### Calculated mean nearest-neighbour distance and Young's modulus for crystals that contain silver

The 11 crystals that contain silver in the table below are compared by their mean nearest-neighbour distance and Young's modulus. Every entry is a calculated value, obtained with HSE06 as implemented in VASP.

| crystal | structure | mean nearest-neighbour distance (Å) | Young's modulus (GPa) |
|---|---|---|---|
| Ca2InAgSe4 | I-42m | 2.6761 | 20 |
| Y2CuAgO4 | P-6m2 | 2.0260 | 97 |
| Al2GaAg3S6 | P31m | 2.4140 | 82 |
| Sc2CuAgO4 | P-6m2 | 1.9969 | 121 |
| Ag2Se | Pn-3m | 2.4677 | 3 |
| CaMgInAgSe4 | I-4 | 2.6250 | 30 |
| AlAgHg2Te4 | I-42m | 2.7083 | 44 |
| Al2CuAgTe4 | I-4 | 2.6460 | 56 |
| Mg2InAgSe4 | I-42m | 2.5918 | 44 |
| GaAgSe2 | I-42d | 2.4845 | 53 |
| Ga2CuAgO4 | P-6m2 | 1.9573 | 145 |

- The table points to an inverse tendency: the Young's modulus mostly declines as the mean nearest-neighbour distance grows.
- The tendency does not hold everywhere. For Al2CuAgTe4, the mean nearest-neighbour distance is 2.6460 Å, above the 2.4677 Å of Ag2Se, but the Young's modulus of Al2CuAgTe4, 56 GPa, is higher than that of Ag2Se, 3 GPa.
- Those 3 crystals that contain oxygen average 121 GPa in Young's modulus, while the remaining ones average 42 GPa.
- The highest Young's modulus in the table belongs to Ga2CuAgO4 (145 GPa), the lowest to Ag2Se (3 GPa).